**Crystals that contain copper: calculated density and volume per atom**

We computed the density and volume per atom of 13 crystals that contain copper with r2SCAN in the unnamed plane-wave code. The values are listed below.

```
crystal        structure  density (g/cm³)  volume per atom (Å³)
Cu2ZnSnS4          P-42c             4.60                 19.83
CuBiS2             I-42d             5.78                 24.19
Ti3Cu2            I4/mmm             6.10                 14.73
Al4GaCu5          P4/mmm             6.28                 13.10
Ti6NbCu4Mo          Pmmm             6.71                 15.07
ZnCuO2            P4/mmm             7.07                  9.45
Cd2Cu       antifluorite             7.99                 19.98
Zn2CdCu           P4/mmm             8.52                 14.94
MnInCu4           P6_3mc             8.54                 13.73
AlCu6Bi            P-6m2             9.19                 13.94
ThCu2Sn2          P4/nmm             9.53                 20.78
Ta3Co2Cu          P4/mmm            14.17                 14.15
CuPt3             P4/mmm            18.73                 14.38
```

Knowing the volume per atom of a crystal in this set tells one little about its density. The density of a crystal is its mean atomic mass divided by its volume per atom. With the mass in u and the volume in Å³, multiplying by 1.6605 gives the density in g/cm³. The volume per atom ranges from 9.45 Å³ for ZnCuO2 to 24.19 Å³ for CuBiS2.